**Crystals of space group C222 compared by band gap, formation energy, lattice parameter c and mean nearest-neighbour distance**

What follows is a table of 12 crystals of space group C222. For each, the band gap, formation energy, lattice parameter c and mean nearest-neighbour distance come from calculations with vdW-DF-C09, carried out in SIESTA.

| crystal | band gap (eV) | formation energy (eV/atom) | c (Å) | mean nearest-neighbour distance (Å) |
|---|---|---|---|---|
| AuPdBi8 | 0.000 | -0.029 | 6.7716 | 2.94 |
| In8AuPd | 0.000 | -0.129 | 6.4402 | 2.79 |
| In6SbAsP4 | 0.000 | -0.132 | 6.0704 | 2.61 |
| AuPdSn8 | 0.000 | -0.207 | 6.5504 | 2.82 |
| Ga6SbAsP4 | 0.712 | -0.289 | 5.6387 | 2.42 |
| Zn3Te2Se | 1.217 | -0.366 | 5.9174 | 2.52 |
| Al6SbAsP4 | 1.129 | -0.471 | 5.6592 | 2.43 |
| Al4Cu2AsPSe4 | 0.887 | -0.548 | 5.5889 | 2.41 |
| ZrGe2SnO8 | 1.631 | -2.160 | 5.5106 | 1.95 |
| Ti2GeO6 | 3.761 | -2.662 | 6.1888 | 1.78 |
| Zr2GeO6 | 4.441 | -2.726 | 6.5580 | 1.84 |
| Hf2GeO6 | 4.346 | -2.775 | 6.5159 | 1.84 |

There is a general tendency in the table for a higher formation energy to go along with a smaller band gap. Compare Zn3Te2Se and Al4Cu2AsPSe4: the formation energy is higher for Zn3Te2Se (-0.366 eV/atom, against -0.548 eV/atom), while the band gap is larger (1.217 eV, against 0.887 eV).